# Mean nearest-neighbour distance and density of crystals of space group P4/mmm

Using GPAW at the LDA level, we calculated the mean nearest-neighbour distance and density of 12 crystals of space group P4/mmm. The values are listed below. The mean atomic mass is not a result of the calculations. It follows directly from the chemical formula.

```
crystal	mean nearest-neighbour distance (Å)	density (g/cm³)	mean atomic mass (u)
AgPb	3.06	11.9	157.53
Pb2TeSe	3.11	8.6	155.24
AlGaIr2	2.59	15.0	120.29
Mg2PbBiBr3	2.90	5.8	100.64
Mg4GePb	2.79	4.5	62.84
BaNbSO2	2.29	6.1	58.86
Mg4SiPb	2.78	4.0	55.42
Al2TeS	2.73	4.3	53.41
ZrNbCN	2.23	7.8	52.54
NaBr2F	2.39	3.8	50.45
SrNbSO2	2.25	5.2	48.92
CaNbSO2	2.22	4.4	39.41
```

There is a general tendency for the mean atomic mass to rise with the mean nearest-neighbour distance: a larger mean nearest-neighbour distance mostly goes with a higher mean atomic mass. Mg4GePb and AlGaIr2 go against this tendency. The mean nearest-neighbour distance is larger for Mg4GePb (2.79 Å) than for AlGaIr2 (2.59 Å), whereas the mean atomic mass of Mg4GePb, 62.84 u, is lower than that of AlGaIr2, 120.29 u. The mean nearest-neighbour distance increases steadily along the series CaNbSO2 2.22 Å, SrNbSO2 2.25 Å, BaNbSO2 2.29 Å, in which a single element is replaced by the next one down its group.